# Computed shear modulus, formation energy and volume per atom of crystals that contain silicon

The table lists the shear modulus, formation energy and volume per atom of 15 crystals that contain silicon, which we calculate with r2SCAN in the unnamed code. Unlike the other columns, the mean atomic mass depends only on the formula.

| crystal | shear modulus (GPa) | formation energy (eV/atom) | mean atomic mass (u) | volume per atom (Å³) |
|---|---|---|---|---|
| Au2HgSiTe4 (I-42m) | 15.7 | -0.070 | 141.63 | 31.0 |
| CdCu2SiTe4 (Aem2) | 18.9 | -0.151 | 97.25 | 28.3 |
| SiGeSnO6 (P1) | 20.1 | -2.074 | 35.05 | 14.4 |
| Y2Sc2Si3 (P-6m2) | 25.7 | -0.472 | 50.28 | 25.4 |
| Cu4SiGeTe6 (Cm) | 25.9 | -0.115 | 93.37 | 26.4 |
| ZnCu2SiSe4 (I-4) | 31.8 | -0.492 | 67.06 | 21.1 |
| BaAlSi (P-6m2) | 40.3 | -0.470 | 64.13 | 27.9 |
| SiGe6Sn4C (Cm) | 43.6 | 0.252 | 79.23 | 24.0 |
| Si2Ge3Sn (P3m1) | 51.3 | 0.076 | 65.46 | 23.7 |
| Fe7RhRe4Si4 (P-43m) | 62.7 | 0.060 | 84.44 | 12.2 |
| HfTa2SiC4 (P3m1) | 72.5 | -0.154 | 77.06 | 13.5 |
| ZrHfSi4 (P-1) | 99.3 | -0.613 | 63.68 | 16.5 |
| Al4SiSnO10 (Amm2) | 100.3 | -2.869 | 25.92 | 10.1 |
| ZnFe2Co4Si (P4/nmm) | 107.7 | -0.277 | 55.11 | 11.1 |
| LiCo2Si (Heusler) | 135.8 | -0.308 | 38.22 | 9.9 |

Where the volume per atom is larger, the shear modulus is usually lower. BaAlSi and SiGeSnO6 run against this tendency: BaAlSi has the larger volume per atom of the two (27.9 Å³ against 14.4 Å³), yet its shear modulus, 40.3 GPa, is higher than that of SiGeSnO6, 20.1 GPa. The tendency also fails for SiGe6Sn4C and ZnCu2SiSe4. Here SiGe6Sn4C reaches 24.0 Å³ in volume per atom against 21.1 Å³ for ZnCu2SiSe4, so its volume per atom is larger, yet its shear modulus is higher, with 43.6 GPa against 31.8 GPa. LiCo2Si shows the highest shear modulus in the table (135.8 GPa), while Au2HgSiTe4 shows the lowest (15.7 GPa).